**Table of minimum direct gaps for crystals of two elements**

For 9 crystals of two elements, the minimum direct gaps were calculated with PBEsol+SOC, using Elk 10.4.9, and are collected in the table below. Before these calculations, the structures had been relaxed with PBE. The mean atomic mass in the table is fixed by the formula of each crystal, so no calculation is needed for it.

\begin{tabular}{lrrr}
\hline
crystal & structure & minimum direct gap (eV) & mean atomic mass (u) \\
\hline
Cs2Te & antifluorite & 1.99 & 131.14 \\
Rb2Te & antifluorite & 1.80 & 99.51 \\
K2Te & antifluorite & 1.89 & 68.60 \\
BaF2 & fluorite & 6.57 & 58.44 \\
WO3 & ReO3 type & 1.31 & 57.96 \\
Na2Te & antifluorite & 1.69 & 57.86 \\
AlAs & zinc blende & 1.60 & 50.95 \\
CdF2 & fluorite & 3.22 & 50.14 \\
SrF2 & fluorite & 6.69 & 41.87 \\
\hline
\end{tabular}

The largest minimum direct gap belongs to SrF2, at 6.69 eV. The smallest minimum direct gap belongs to WO3, at 1.31 eV. In this table, the mean atomic mass and the minimum direct gap show no clear relation to each other. Consider Na2Te 1.69 eV, K2Te 1.89 eV, Rb2Te 1.80 eV, Cs2Te 1.99 eV. Moving one element down its group changes the minimum direct gap, but not always in the same direction.